Each row gives the calculated density of states near the Fermi level and work function of one of 19 films that contain nickel (PBE, SIESTA). Structures: relaxed with PBEsol before these calculations.

\begin{tabular}{lrrrr}
\hline
crystal & crystal structure & film & DOS within 0.2 eV of the Fermi level (states/eV per atom) & work function (eV) \\
\hline
ScMnNi2P2(010) & Pmc2\_1 & 20.6 Å & 0.610 & 2.71 \\
CoNiSiGe(010) & Pmc2\_1 & 5.8 Å & 0.458 & 3.98 \\
YNi2B2C(100) & I4/mmm & 3.5 Å & 0.529 & 4.03 \\
CoNiSi2(010) & Pmc2\_1 & 5.7 Å & 0.749 & 4.03 \\
AlNi(10-10) & R-3m & 6.2 Å & 0.623 & 4.13 \\
NiPdBi2(11-20) & P-3m1 & 6.3 Å & 0.842 & 4.22 \\
Al5NiCuPt2(11-20) & P3m1 & 4.0 Å & 0.529 & 4.23 \\
Mn2NiPd(110) & – & 8 Å, Mn at the surface & 0.545 & 4.30 \\
FeNi(110) & P4/mmm & 5.1 Å & 1.208 & 4.33 \\
Ni2Cu5(100) & C2/m & 12.3 Å & 0.612 & 4.37 \\
NiPtMo(100) & Imm2 & 6.7 Å & 1.103 & 4.43 \\
NiPtRu2(010) & Cm & 4.0 Å & 1.694 & 4.44 \\
Ni3Sn(0001) & P6\_3/mmc & 4.2 Å & 1.392 & 4.49 \\
CoNiCu(010) & Imm2 & 3.5 Å & 1.234 & 4.49 \\
MnCoNiPd(110) & – & 8 Å, Co at the surface & 1.047 & 4.53 \\
MnFe2Ni3(110) & Pmmm & 8.1 Å & 0.811 & 4.62 \\
Ni2Si(010) & Pnma & 5.6 Å & 0.617 & 4.78 \\
NiPt(110) & P4/mmm & 9.5 Å & 2.195 & 5.05 \\
Ni6AuPd(110) & – & 8 Å, Au at the surface & 1.622 & 5.11 \\
\hline
\end{tabular}

At the extremes of density of states near the Fermi level stand NiPt(110) with 2.195 states/eV per atom and CoNiSiGe(010) with 0.458 states/eV per atom. Crystals with a higher density of states near the Fermi level mostly have a larger work function as well. The trend fails for FeNi(110) against Ni2Si(010). With the higher density of states near the Fermi level (1.208 states/eV per atom against 0.617 states/eV per atom), FeNi(110) has the smaller work function (4.33 eV against 4.78 eV). With density of states near the Fermi level 0.610 states/eV per atom for ScMnNi2P2(010) and 0.617 states/eV per atom for Ni2Si(010), the two are close, yet their work functions differ clearly: 2.71 eV against 4.78 eV.